Here are 17 crystals of space group I4_1/amd. The density, bulk modulus and shear modulus in each row come from PET-OMat-S calculations run in UPET.

```json
[
  {"crystal": "TaVC2", "density (g/cm³)": 10.348, "bulk modulus (GPa)": 294, "shear modulus (GPa)": 180.31},
  {"crystal": "MoB", "density (g/cm³)": 8.540, "bulk modulus (GPa)": 295, "shear modulus (GPa)": 166.13},
  {"crystal": "TiB", "density (g/cm³)": 4.587, "bulk modulus (GPa)": 195, "shear modulus (GPa)": 165.54},
  {"crystal": "MnB", "density (g/cm³)": 6.565, "bulk modulus (GPa)": 243, "shear modulus (GPa)": 160.58},
  {"crystal": "ZrHfN2", "density (g/cm³)": 10.391, "bulk modulus (GPa)": 244, "shear modulus (GPa)": 133.06},
  {"crystal": "YScN2", "density (g/cm³)": 5.098, "bulk modulus (GPa)": 172, "shear modulus (GPa)": 127.50},
  {"crystal": "HfZnN2", "density (g/cm³)": 9.731, "bulk modulus (GPa)": 179, "shear modulus (GPa)": 89.92},
  {"crystal": "HfCuN2", "density (g/cm³)": 9.687, "bulk modulus (GPa)": 177, "shear modulus (GPa)": 76.84},
  {"crystal": "HfNiN2", "density (g/cm³)": 10.427, "bulk modulus (GPa)": 162, "shear modulus (GPa)": 64.12},
  {"crystal": "Si2Ge", "density (g/cm³)": 3.335, "bulk modulus (GPa)": 76, "shear modulus (GPa)": 55.69},
  {"crystal": "NiPd", "density (g/cm³)": 10.390, "bulk modulus (GPa)": 176, "shear modulus (GPa)": 55.34},
  {"crystal": "Pt4SiGe", "density (g/cm³)": 14.861, "bulk modulus (GPa)": 185, "shear modulus (GPa)": 53.41},
  {"crystal": "Ge", "density (g/cm³)": 6.234, "bulk modulus (GPa)": 69, "shear modulus (GPa)": 48.31},
  {"crystal": "SrSi2", "density (g/cm³)": 3.454, "bulk modulus (GPa)": 55, "shear modulus (GPa)": 35.21},
  {"crystal": "ScZn2", "density (g/cm³)": 5.624, "bulk modulus (GPa)": 71, "shear modulus (GPa)": 22.44},
  {"crystal": "CeO2", "density (g/cm³)": 5.234, "bulk modulus (GPa)": 119, "shear modulus (GPa)": 21.87},
  {"crystal": "SrAg2S2", "density (g/cm³)": 4.982, "bulk modulus (GPa)": 38, "shear modulus (GPa)": 15.50}
]
```

The bulk modulus ranges from 38 GPa for SrAg2S2 up to 295 GPa for MoB. Crystals with a higher bulk modulus mostly have a higher shear modulus too. YScN2 and Pt4SiGe are one counterexample. The bulk modulus of Pt4SiGe (185 GPa) is higher than that of YScN2 (172 GPa), but the shear modulus of Pt4SiGe (53.41 GPa) is lower than that of YScN2 (127.50 GPa). Another pair that does not fit is CeO2 and Ge. With 119 GPa against 69 GPa, CeO2 has the higher bulk modulus. Its shear modulus, however, is lower: 21.87 GPa for CeO2 against 48.31 GPa for Ge. If we group by whether the crystals contain boron, the 3 that do average 244 GPa in bulk modulus, and the others 144 GPa.